The table below lists the maximum shift of a host atom and maximum gap near the Fermi level of 7 point defects in crystals that contain silicon, calculated with r2SCAN in the unnamed plane-wave code.

```
crystal     crystal structure                                             defect  max. shift of a host atom (Å)  max. gap near the Fermi level (eV)
In2CdSiAs4              I-42m                In-on-Si antisite, cell of 32 atoms                           0.23                               0.582
Si4SnC5                   R3m  Sn-on-Si antisite (site 3 of 4), cell of 30 atoms                           0.25                               1.389
SiO2                   P6_322                  Cu interstitial, cell of 37 atoms                           0.35                               1.599
SiGeSnN4                   Pm  Sn-on-Ge antisite (site 1 of 2), cell of 28 atoms                           0.22                               1.832
Ga4SiSnO10               Amm2          O vacancy (site 4 of 6), cell of 47 atoms                           0.65                               2.091
ScInSi2O7                  C2                  Si interstitial, cell of 34 atoms                           0.66                               2.371
Si5GeN8                   I-4  Ge-on-Si antisite (site 1 of 2), cell of 56 atoms                           0.09                               4.281
```

For the crystals listed, the maximum gap near the Fermi level and the maximum shift of a host atom appear to be unrelated in any clear way. The 3 crystals that contain oxygen have a mean maximum shift of a host atom of 0.55 Å, and the others one of 0.20 Å.